**Computed surface energy relative to the bulk and H2, minimum direct gap and ionisation energy for films with (110) faces**

The following table gives calculated values of surface energy relative to the bulk and H2, minimum direct gap and ionisation energy for 6 films with (110) faces. The calculations were carried out in GPAW at the PBE level.

```
crystal     crystal structure              film  surface energy against bulk and H2 (J/m²)  minimum direct gap (eV)  ionisation energy (eV)
Si2Sn(110)               Imma   5.8 Å, H-capped                                      0.167                    2.607                     5.2
Si(110)               diamond   3.9 Å, H-capped                                      0.129                    2.146                     5.1
SiC(110)          zinc blende   4.7 Å, H-capped                                     -0.091                    2.859                     5.2
SiSn(110)         zinc blende   6.4 Å, H-capped                                      0.280                    1.501                     4.7
C(110)                diamond  16.4 Å, H-capped                                     -0.807                    1.991                     3.0
SiGe(110)         zinc blende   6.0 Å, H-capped                                      0.228                    1.548                     4.8
```

Within the table, SiC(110) has the largest minimum direct gap, at 2.859 eV, while SiSn(110) has the smallest, at 1.501 eV. A general tendency emerges from the data, in that a higher ionisation energy is usually found in crystals with a larger minimum direct gap. Not all crystals follow the trend, as C(110) and SiSn(110) show. The minimum direct gap is larger for C(110) (1.991 eV versus 1.501 eV), but the ionisation energy of C(110), 3.0 eV, is lower than that of SiSn(110), 4.7 eV.